The table lists the lattice parameter a, formation energy and band gap of 8 crystals of space group P-43m that contain hydrogen, calculated with PBEsol in VASP. The mean atomic mass does not come from the calculations. It follows directly from the formula.

| crystal | a (Å) | mean atomic mass (u) | formation energy (eV/atom) | band gap (eV) |
|---|---|---|---|---|
| Cu4HN | 3.9923 | 45 | 0.33 | 0.00 |
| Ti4H3F5 | 4.8529 | 24 | −1.64 | 0.00 |
| Ti4H7F | 4.4947 | 18 | −0.77 | 0.00 |
| Ti4HF7 | 5.0504 | 27 | −2.36 | 0.47 |
| Ca4H7F | 5.3767 | 16 | −1.00 | 0.85 |
| LiAlH4 | 4.0059 | 6 | −0.09 | 3.62 |
| H4BrN | 3.9592 | 16 | −0.66 | 4.21 |
| Ca4H3F5 | 5.4067 | 22 | −2.69 | 4.70 |

At 5.4067 Å, the lattice parameter a of Ca4H3F5 is the largest in the set. H4BrN has the smallest, 3.9592 Å. A higher formation energy usually goes with a smaller lattice parameter a in this set. One exception is Cu4HN compared with H4BrN. Its formation energy is higher (0.33 eV/atom against −0.66 eV/atom), while its lattice parameter a is larger (3.9923 Å against 3.9592 Å). Averaged over the 5 crystals that contain fluorine, the lattice parameter a is 5.0363 Å. The other crystals average 3.9858 Å.

PBEsol usually gives band gaps smaller than the measured values.